The elastic constant C11, mean nearest-neighbour distance and elastic constant C12 of 6 crystals of space group Pn-3m that contain oxygen are given in the table below. None of these values is measured: each was calculated with MACE-MPA-0 in MACE.

| crystal | C11 (GPa) | mean nearest-neighbour distance (Å) | C12 (GPa) |
|---|---|---|---|
| Rb3LiO2 | 64.87 | 2.858 | 4.85 |
| K3LiO2 | 69.92 | 2.702 | 6.70 |
| In2O | 40.23 | 2.212 | 35.54 |
| Na2O | 21.04 | 2.175 | 34.04 |
| Ag2O | 65.06 | 2.093 | 58.58 |
| Cu2O | 130.88 | 1.858 | 107.26 |

Crystals whose mean nearest-neighbour distance is larger mostly turn out to have a lower elastic constant C12. One exception concerns In2O and Na2O. The mean nearest-neighbour distance is larger for In2O (2.212 Å) than for Na2O (2.175 Å), while the elastic constant C12 of In2O, at 35.54 GPa, is higher than that of Na2O, at 34.04 GPa. Of the crystals in the table, Rb3LiO2 has the largest mean nearest-neighbour distance (2.858 Å) and Cu2O has the smallest mean nearest-neighbour distance (1.858 Å).